The table lists the shear modulus and elastic constant C13 of 15 crystals of space group P4/mmm, calculated with PBE in VASP. Some of these crystals exist only on paper, and calculations like these do not show which of them can be made.

| crystal | shear modulus (GPa) | C13 (GPa) |
|---|---|---|
| ZnPt | 64 | 149.33 |
| Al3NiAg2 | 29 | 95.00 |
| Y2PN | 78 | 44.20 |
| MnIr | 185 | 178.66 |
| AlFe2Co3 | 98 | 138.20 |
| MnFeNi2 | 71 | 145.66 |
| CsKAu2 | 6 | 9.83 |
| ScHfRu2 | 81 | 92.28 |
| CsPbBr2Cl | 8 | 7.32 |
| ZrVN2 | 140 | 86.96 |
| CuSnPF | 34 | 35.32 |
| Sc2PI3 | 27 | 9.33 |
| CaPbTe2 | 22 | 10.63 |
| Al2CuIr | 72 | 141.70 |
| Mg2CdAsCl3 | 28 | 30.39 |

- On the whole, the shear modulus and the elastic constant C13 rise together: where the shear modulus is higher, the elastic constant C13 is mostly higher too.
- The trend does not hold for ZrVN2 and ZnPt. Although ZrVN2 has the higher shear modulus, 140 GPa compared with 64 GPa, its elastic constant C13 of 86.96 GPa is lower than that of ZnPt, 149.33 GPa.
- With 185 GPa, the shear modulus of MnIr is the highest in the table. The shear modulus of CsKAu2, 6 GPa, is the lowest.